Calculations with MACE-MPA-0 in MACE gave the Young's modulus and bulk modulus of 7 crystals that contain silicon, which are listed here.

```
crystal              Young's modulus (GPa)  bulk modulus (GPa)
CoSi (CsCl type)                     178.4                 264
Ti3Co3SiGe2 (P-62c)                  194.3                 182
FePt6Si (P4/mmm)                     200.2                 243
Mg4Si2GeSnN8 (P1)                    202.9                 145
Co3PdSi3Ge (R3)                      204.3                 198
TaSi5C6 (Pm)                         270.9                 193
NbCo2MoSi2 (Pmn2_1)                  300.7                 245
```

No consistent relation between the bulk modulus and the Young's modulus is apparent here. FePt6Si and NbCo2MoSi2 match closely in bulk modulus (243 GPa, 245 GPa) but not in Young's modulus (200.2 GPa, 300.7 GPa). The highest Young's modulus in the table belongs to NbCo2MoSi2, at 300.7 GPa. The lowest Young's modulus belongs to CoSi, at 178.4 GPa.